For 9 films that contain oxygen, the table reports band gap, electron affinity and ionisation energy. All entries come from r2SCAN calculations run in VASP 6.6.1. Structures used here were relaxed beforehand with PBEsol.

| crystal | crystal structure | film | band gap (eV) | electron affinity (eV) | ionisation energy (eV) |
|---|---|---|---|---|---|
| Bi2O3(0001) | R-3c | 6.9 Å | 2.453 | 1.7 | 4.2 |
| ZrGeO4(001) | – | 10 Å, O at the surface | 4.491 | 3.4 | 7.9 |
| Gd2O3(0001) | P-3m1 | 11.7 Å | 4.163 | 2.0 | 6.1 |
| MgO2(11-20) | R-3m | 6.3 Å | 3.003 | 2.0 | 5.0 |
| HfSiO4(100) | P4/nbm | 10.1 Å | 4.496 | 3.4 | 7.9 |
| HfO2(001) | rutile | 8.0 Å | 3.803 | 1.6 | 5.5 |
| ZrHfO4(100) | Pmmn | 7.1 Å | 4.042 | 2.0 | 6.1 |
| ZrSiO4(110) | F-43m | 11.7 Å | 1.569 | 4.1 | 5.7 |
| LiAlO2(001) | P4_12_12 | 9.4 Å | 4.491 | 2.1 | 6.6 |

Sorting by ionisation energy shows a tendency: the higher the ionisation energy, the larger the band gap, with some departures. Consider ZrSiO4(110) and MgO2(11-20). Although the ionisation energy of ZrSiO4(110) is higher (5.7 eV against 5.0 eV), its band gap is smaller: 1.569 eV against 3.003 eV.